The following values of ionisation energy, electron affinity and minimum direct gap were computed for 7 films with (100) faces. All calculations were performed with BLYP in SIESTA. The crystal structures had been relaxed with PBEsol before these calculations were made.

| crystal | crystal structure | film | ionisation energy (eV) | electron affinity (eV) | minimum direct gap (eV) |
|---|---|---|---|---|---|
| KCu3S2(100) | C2/m | 19.8 Å | 3.04 | 2.46 | 0.64 |
| BaCdPF(100) | P4/nmm | 4.3 Å | 3.20 | 2.05 | 1.16 |
| GaCuO2(100) | Pna2_1 | 13.3 Å | 4.87 | 4.64 | 0.39 |
| Al3As2P(100) | I-4m2 | 7.9 Å | 5.07 | 3.72 | 1.80 |
| Na5Br2Cl3(100) | C2/m | 13.6 Å | 5.91 | 1.21 | 4.70 |
| NbGaO4(100) | I-4m2 | 5.7 Å | 6.23 | 4.36 | 1.89 |
| NbCoO4(100) | C2/m | 5.8 Å | 6.72 | 6.48 | 0.24 |

The electron affinity and the minimum direct gap are seen to move in opposite directions in most cases, so that crystals with a larger electron affinity tend to show a smaller minimum direct gap. The trend does not hold for NbGaO4(100) and KCu3S2(100): although NbGaO4(100) has the larger electron affinity of the two (4.36 eV against 2.46 eV), its minimum direct gap of 1.89 eV is larger than the 0.64 eV of KCu3S2(100). The electron affinity ranges from 1.21 eV for Na5Br2Cl3(100) to 6.48 eV for NbCoO4(100).